# Exercise: minimum direct gaps for a set of crystals of three elements

Consider the following 11 crystals of three elements. Their minimum direct gaps were calculated using GPAW at the PBEsol+D3(BJ) level, and the results are given in the table. The crystal structures had been relaxed beforehand with PBEsol. We should add that the mean atomic mass comes from the formula of each crystal rather than from the calculations.

```
crystal            mean atomic mass (u)  minimum direct gap (eV)
Li6MgF8 (Fm-3m)                   14.53                    8.406
Na2HF (P4/mmm)                    16.50                    4.807
NaLiS2 (P6_3/mmc)                 23.51                    1.359
Al2GaN3 (P6_3mc)                  27.62                    3.252
SrCa3F8 (Pm-3m)                   29.99                    7.002
AgNO2 (Imm2)                      38.47                    1.629
RbNaO (P4/nmm)                    41.49                    0.967
RbKO (P4/nmm)                     46.85                    1.532
Cu7AgO4 (P2/m)                    51.39                    0.549
Mg4TeSe3 (Cm)                     57.72                    1.909
GaInP2 (P-4m2)                    61.62                    0.965
```

The minimum direct gap and the mean atomic mass broadly move in opposite directions: the crystals with a larger minimum direct gap are, for the most part, those with a lower mean atomic mass. Compare Mg4TeSe3 with NaLiS2: Mg4TeSe3 has the larger minimum direct gap, 1.909 eV as against 1.359 eV, and yet its mean atomic mass (57.72 u) is higher than that of NaLiS2 (23.51 u). Splitting the table, the mean minimum direct gap is 6.738 eV for the 3 crystals that contain fluorine and 1.520 eV for the remaining ones. At one end of the range of minimum direct gaps stands Li6MgF8, with 8.406 eV. At the other end is Cu7AgO4, with 0.549 eV.